In this exercise we examine 20 point defects in crystals that contain oxygen. The table reports their maximum gap near the Fermi level and distance to the site's neighbours, each calculated with PBEsol as implemented in the unnamed code.

```
crystal     crystal structure                      defect  max. gap near the Fermi level (eV)  mean distance to neighbours (Å)
BaNi2As2O8                R-3   P-doped, cell of 52 atoms                                 1.0                             1.56
ScVO4                I4_1/amd   W-doped, cell of 36 atoms                                 2.7                             1.77
AlAgO2               P6_3/mmc  Co-doped, cell of 32 atoms                                 1.2                             1.92
MoO3                   P2_1/c   W-doped, cell of 32 atoms                                 1.3                             1.93
MgZnO2                   P3m1                    11.1% Mn                                 0.6                             2.03
LaScO3                   Pnma                      25% Ti                                 3.1                             2.03
Si3SnO8                  Immm  In-doped, cell of 48 atoms                                 3.6                             2.05
Ba2LaTaO6                 R-3  Hf-doped, cell of 40 atoms                                 3.6                             2.07
ScTaO4                   P2/c  Hf-doped, cell of 24 atoms                                 4.1                             2.08
LaAlO3                   R-3c  Ag-doped, cell of 40 atoms                                 2.8                             2.09
Mg2ZnCd3O6                 Cm  Ag-doped, cell of 24 atoms                                 0.2                             2.18
Sc2AlInO6                  R3  Sn-doped, cell of 40 atoms                                 2.6                             2.22
Sr2TaAlO6               Fm-3m   S-doped, cell of 40 atoms                                 3.1                             2.23
ZrO2                 P4_2/nmc  Gd-doped, cell of 24 atoms                                 3.2                             2.28
MgWO4                    P2/c  Se-doped, cell of 24 atoms                                 1.9                             2.30
TiO2                   rutile                      25% La                                 2.1                             2.39
Ta2O5                    Pmmn                     2.5% Ge                                 1.1                             2.39
Sr2SnO4                  Cmce   S-doped, cell of 28 atoms                                 2.1                             2.46
HfSiO4               I4_1/amd  Ba-doped, cell of 48 atoms                                 4.8                             2.47
NaMgBO3                  C2/c  Pb-doped, cell of 36 atoms                                 2.2                             2.63
```

Of the crystals in the table, Ba-doped HfSiO4 has the largest maximum gap near the Fermi level, at 4.8 eV, and Ag-doped Mg2ZnCd3O6 the smallest, at 0.2 eV. For these crystals, knowing the distance to the site's neighbours tells us little about the maximum gap near the Fermi level. The 4 crystals that contain magnesium have a mean maximum gap near the Fermi level of 1.2 eV, the others one of 2.6 eV.